The density of states near the Fermi level and work function of 11 films with (11-20) faces, calculated at the PBEsol level with Quantum ESPRESSO 7.5, are listed in the table.

```
crystal,crystal structure,film,DOS within 0.2 eV of the Fermi level (states/eV per atom),work function (eV)
PdPtSnSb(11-20),P3m1,6.2 Å,0.47,4.510
AgRu(11-20),WC type,6.7 Å,1.00,4.478
Ti3Ni2(11-20),–,"7 Å, Ni at the surface",1.00,4.579
ZnCu6(11-20),R-3m,6.4 Å,0.38,4.510
HfMoN2(11-20),P-6m2,7.3 Å,0.55,4.103
WSiC2(11-20),R3m,4.6 Å,0.44,4.669
La2CCl(11-20),R-3m,5.7 Å,0.90,2.498
Ta2Nb2C3(11-20),R3m,4.7 Å,0.62,3.928
MnBi(11-20),NiAs type,6.3 Å,0.52,4.173
AlCoRh(11-20),P3m1,4.0 Å,1.16,4.303
ZrTaC2(11-20),R-3m,4.8 Å,0.48,3.812
```

Among the crystals listed, AlCoRh(11-20) exhibits the highest density of states near the Fermi level, at 1.16 states/eV per atom, while ZnCu6(11-20) exhibits the lowest, at 0.38 states/eV per atom. The densities of states near the Fermi level are not ordered in any evident manner by the work functions.